Computed shear modulus and volume per atom across crystals of space group C2/m

Using CP2K with LDA, the shear modulus and volume per atom were calculated for 11 crystals of space group C2/m, and the table below gives the values.

| crystal | shear modulus (GPa) | volume per atom (Å³) |
|---|---|---|
| GeSn2Te4 | 16.05 | 29.866 |
| GeSn2Se4 | 18.67 | 24.749 |
| GaIn2Se3 | 19.53 | 24.221 |
| Bi4Se5S | 27.93 | 26.793 |
| SnPb2TeS2 | 32.11 | 26.491 |
| Sn7TeSe6 | 32.68 | 26.325 |
| Pb7TeSe6 | 33.41 | 27.736 |
| Al3Cu | 41.05 | 14.250 |
| Ge7TeSe6 | 51.83 | 21.644 |
| Si3Ge | 64.01 | 20.064 |
| SiSnC | 74.67 | 16.425 |

In most cases, a crystal with a larger volume per atom has a lower shear modulus. Pb7TeSe6 and GeSn2Se4 run against this tendency: the volume per atom of Pb7TeSe6 is larger (27.736 Å³ against 24.749 Å³), yet its shear modulus is higher (33.41 GPa against 18.67 GPa).

The shear modulus spans from 16.05 GPa for GeSn2Te4 up to 74.67 GPa for SiSnC. Replacing one element by the next one down its group, as in Ge7TeSe6 51.83 GPa, Sn7TeSe6 32.68 GPa, Pb7TeSe6 33.41 GPa, does not shift the shear modulus in one direction all the way.